# The mean nearest-neighbour distance and degree of spin polarisation near the Fermi level of crystals that contain nickel

This table contains the mean nearest-neighbour distance and degree of spin polarisation near the Fermi level of 6 crystals that contain nickel. All values were obtained from calculations with PBEsol in VASP 6.6.1.

```
crystal             mean nearest-neighbour distance (Å)  degree of spin polarisation (%)
Fe2NiRu2 (I4mm)                                  2.5213                             18.3
Ni7Pd (Fm-3m)                                    2.4952                             79.5
Mn2Co2Ni3Pd (Pmm2)                               2.4562                             17.3
Co2Ni5 (Immm)                                    2.4333                             74.7
V6NiSi (Pm-3)                                    2.3713                              5.6
AlNiBi2O6 (R3)                                   2.0009                             99.6
```

For the crystals considered here, the degree of spin polarisation near the Fermi level and the mean nearest-neighbour distance vary largely independently of each other. Among these crystals, the degree of spin polarisation near the Fermi level is highest for AlNiBi2O6 (99.6 %) and lowest for V6NiSi (5.6 %).